# Calculated electron affinity and band gap of films that contain tellurium

Below are the electron affinity and band gap of 9 films that contain tellurium. They come from PBEsol calculations in VASP 6.6.1.

| crystal | crystal structure | film | electron affinity (eV) | band gap (eV) |
|---|---|---|---|---|
| Cd3TeSeS(010) | Cm | 8.7 Å | 4.165 | 1.482 |
| Cs2Te(001) | Pnma | 17.1 Å | 1.356 | 1.755 |
| Zn5TeSe2S2(100) | Imm2 | 4.0 Å | 3.334 | 1.856 |
| Cd3TeSe2(110) | Cmc2_1 | 4.3 Å | 3.611 | 2.204 |
| GaAgTeSe(010) | Cc | 4.3 Å | 3.757 | 1.986 |
| CdSnTeSe(11-20) | R3m | 4.3 Å | 3.659 | 1.413 |
| HgTe(100) | zinc blende | 4.6 Å | 3.711 | 1.295 |
| BaTe(110) | rock salt | 14.7 Å | 2.719 | 1.253 |
| Sr5TeSe4(100) | I4/m | 5.0 Å | 2.093 | 2.439 |

For electron affinity, Cd3TeSeS(010) stands at the top with 4.165 eV. Cs2Te(001) stands at the bottom with 1.356 eV. No clear trend connects the electron affinity with the band gap in this set. On average, the electron affinity is 3.812 eV for the 3 crystals that contain cadmium. For the rest, it is 2.828 eV.